**Computed formation energy, mean nearest-neighbour distance and density across crystals of four elements**

Calculations with r2SCAN in GPAW 26.7.0 gave the formation energy, mean nearest-neighbour distance and density shown here. The set covers 12 crystals of four elements.

| crystal | structure | formation energy (eV/atom) | mean nearest-neighbour distance (Å) | density (g/cm³) |
|---|---|---|---|---|
| Co6NiPdSi8 | R3 | −0.411 | 2.3160 | 7.0 |
| ZnCu2PbSe4 | I-42m | −0.417 | 2.4588 | 6.2 |
| K2SnPbCl6 | P4/mmm | −1.576 | 2.9973 | 2.9 |
| InCuSeS | P-4 | −0.605 | 2.3946 | 5.3 |
| AlGa2As2P | I-4m2 | −0.524 | 2.4206 | 4.3 |
| K2CuPbBr6 | Fm-3m | −1.302 | 2.8651 | 4.2 |
| LaY2AlO6 | Cmc2_1 | −3.697 | 2.0028 | 5.3 |
| SrGeTeSe6 | P312 | −0.375 | 2.6060 | 4.8 |
| Ag6SbAsO8 | P23 | −0.678 | 2.0086 | 6.7 |
| Hf2Ta2NbC5 | Imm2 | −0.907 | 2.2470 | 12.4 |
| MgPbSeS | Pmm2 | −0.947 | 2.6047 | 4.7 |
| KWN2F | P4/mmm | −0.957 | 2.1560 | 6.9 |

A higher density usually goes with a smaller mean nearest-neighbour distance in this table. Compare Co6NiPdSi8 and LaY2AlO6. Co6NiPdSi8 has the higher density, 7.0 g/cm³ against 5.3 g/cm³. Its mean nearest-neighbour distance, 2.3160 Å, is still larger than the 2.0028 Å of LaY2AlO6.

SrGeTeSe6 and AlGa2As2P are another exception. SrGeTeSe6 has the higher density, 4.8 g/cm³ against 4.3 g/cm³. Yet its mean nearest-neighbour distance is larger, 2.6060 Å against 2.4206 Å. Top of the range in density: Hf2Ta2NbC5, 12.4 g/cm³. Bottom: K2SnPbCl6, 2.9 g/cm³. Mean density: 4.5 g/cm³ for the 4 crystals that contain lead, 6.6 g/cm³ for the others.